**Table of mean nearest-neighbour distance, electron affinity and surface energy for films that contain arsenic**

For 11 films that contain arsenic the calculated mean nearest-neighbour distance, electron affinity and surface energy are given below. The calculations used r2SCAN and were run in the unnamed code.

```
crystal             crystal structure    film  mean nearest-neighbour distance (Å)  electron affinity (eV)  surface energy (J/m²)
LaAs(001)                   rock salt  15.3 Å                                 3.05                     3.7                  0.631
La5As4P(010)                     Immm   6.1 Å                                 2.96                     3.4                  0.622
Ba2MgAs2(100)                  Cmc2_1   6.8 Å                                 2.85                     2.9                  0.866
SrMg2As2(11-20)                 P-3m1  17.6 Å                                 2.75                     2.6                  0.875
SrCuAs(11-20)                P6_3/mmc   6.3 Å                                 2.59                     3.4                  1.006
Ga3InSb2As2(11-20)               P3m1   6.4 Å                                 2.52                     4.5                  0.436
GaAs(10-10)                  wurtzite  13.8 Å                                 2.42                     3.8                  0.619
Ga3As2P(100)                    I-4m2   8.0 Å                                 2.39                     4.0                  0.767
AlGa3As2P2(010)                    Cm   5.9 Å                                 2.37                     4.9                  0.891
AlGaAsN(11-20)                   P3m1   8.8 Å                                 2.02                     3.9                 -0.040
Mn2As2O7(110)                    C2/m  10.4 Å                                 1.76                     4.2                  0.497
```

On the whole, the mean nearest-neighbour distance falls as the electron affinity rises: where the electron affinity is larger, the mean nearest-neighbour distance is mostly smaller. For LaAs(001) and SrMg2As2(11-20) the order is different: LaAs(001) has the larger electron affinity (3.7 eV versus 2.6 eV), while its mean nearest-neighbour distance (3.05 Å) is larger than that of SrMg2As2(11-20) (2.75 Å). The 5 crystals that contain gallium have a mean electron affinity of 4.2 eV, the others one of 3.4 eV. Of all entries, AlGa3As2P2(010) shows the largest electron affinity (4.9 eV) and SrMg2As2(11-20) the smallest (2.6 eV).